Bulk modulus, elastic constant C11, elastic constant C13 and shear modulus computed for a set of crystals of three elements

The bulk modulus, elastic constant C11, elastic constant C13 and shear modulus given here for 11 crystals of three elements are results of r2SCAN calculations run in GPAW 26.7.0.

```
crystal,bulk modulus (GPa),C11 (GPa),C13 (GPa),shear modulus (GPa)
Li2NiH4 (I4/mmm),34.04,99.4,6,16.00
NaAuTe (P6_3/mmc),35.68,103.8,11,12.76
Cs4SeS (R-3m),14.40,21.0,12,5.31
In2CdTe4 (I-4),25.96,36.8,21,14.42
K2BaS2 (P-3m1),28.59,48.7,21,13.90
LaTlS2 (R-3m),43.98,81.5,30,22.56
ZnIn2Se4 (P-42m),40.51,58.0,32,21.51
GaAgTe2 (P-4m2),47.23,74.5,40,17.16
ZnSnAs2 (I-42d),62.66,94.3,46,36.30
BeSiAs2 (I-42d),84.60,147.0,53,63.45
LaAl3Pd2 (P6/mmm),113.34,181.3,79,57.97
```

The elastic constant C13 and the shear modulus tend to rise together across the table. Compared with Li2NiH4, Cs4SeS goes against the tendency. Its elastic constant C13 is higher (12 GPa against 6 GPa), but its shear modulus is lower (5.31 GPa against 16.00 GPa).